## Crystals that contain titanium: calculated minimum direct gap, density and mean nearest-neighbour distance

Listed are 9 crystals that contain titanium with their minimum direct gap, density and mean nearest-neighbour distance, as calculated by WC in Quantum ESPRESSO 7.5. The mean atomic mass follows directly from the formula of each crystal and is not a calculated result.

| crystal | structure | minimum direct gap (eV) | density (g/cm³) | mean nearest-neighbour distance (Å) | mean atomic mass (u) |
|---|---|---|---|---|---|
| TiO2 | Fd-3m | 3.359 | 1.832 | 1.8047 | 27 |
| TiGeN2O | Cc | 2.705 | 3.532 | 1.8054 | 33 |
| BaSrHfTiO6 | F-43m | 2.509 | 6.905 | 2.1545 | 55 |
| TiSnPb2O6 | P4mm | 2.174 | 8.594 | 2.0801 | 68 |
| Ba2TiSnO6 | P4/mmm | 2.122 | 6.673 | 2.1626 | 54 |
| RbLaTi2O6 | P4/mmm | 2.016 | 5.750 | 2.1056 | 42 |
| TiCoSb | half-Heusler | 1.802 | 7.707 | 2.5195 | 76 |
| TiCoBi | half-Heusler | 1.640 | 9.922 | 2.5795 | 105 |
| ZrTiS4 | P-4m2 | 0.291 | 3.920 | 2.4732 | 45 |

On the whole, the minimum direct gap is smaller where the mean nearest-neighbour distance is larger, although the tendency is not strict. An exception is seen for BaSrHfTiO6 and TiSnPb2O6: BaSrHfTiO6 has the larger mean nearest-neighbour distance of the two (2.1545 Å against 2.0801 Å), yet its minimum direct gap is larger (2.509 eV against 2.174 eV). A mean minimum direct gap of 2.481 eV is obtained for the 6 crystals that contain oxygen, compared with 1.244 eV for the rest.